# Table of density, mean nearest-neighbour distance and formation energy for crystals of three elements

Calculations with PBEsol in VASP 6.6.1 were carried out for 8 crystals of three elements, and the resulting density, mean nearest-neighbour distance and formation energy are tabulated below. The mean atomic mass column follows directly from the formula, not from the calculations.

```
crystal           mean atomic mass (u)  density (g/cm³)  mean nearest-neighbour distance (Å)  formation energy (eV/atom)
Zn4Bi3Sb (P-6m2)                   126            8.973                                2.754                       0.111
GaIn5As6 (Cm)                       91            5.545                                2.575                      -0.203
NiCu2Sn (Pm)                        76            9.515                                2.578                      -0.089
GaRu2P (P2_1)                       76            9.343                                2.340                      -0.463
In2CS (R-3m)                        68            6.836                                2.478                       0.378
Li3La3Si4 (Amm2)                    55            4.135                                2.697                      -0.257
WSiO4 (I-4m2)                       46            7.110                                1.818                      -2.054
SrSiN2 (Cmce)                       36            4.384                                1.936                      -1.331
```

Where the mean nearest-neighbour distance is larger, the formation energy is usually higher too. Li3La3Si4 does not follow this tendency. Compared with In2CS, it has the larger mean nearest-neighbour distance (2.697 Å against 2.478 Å), but the lower formation energy (-0.257 eV/atom against 0.378 eV/atom). Averaged over the 3 crystals that contain silicon, the formation energy is -1.214 eV/atom. Over the other crystals it is -0.053 eV/atom.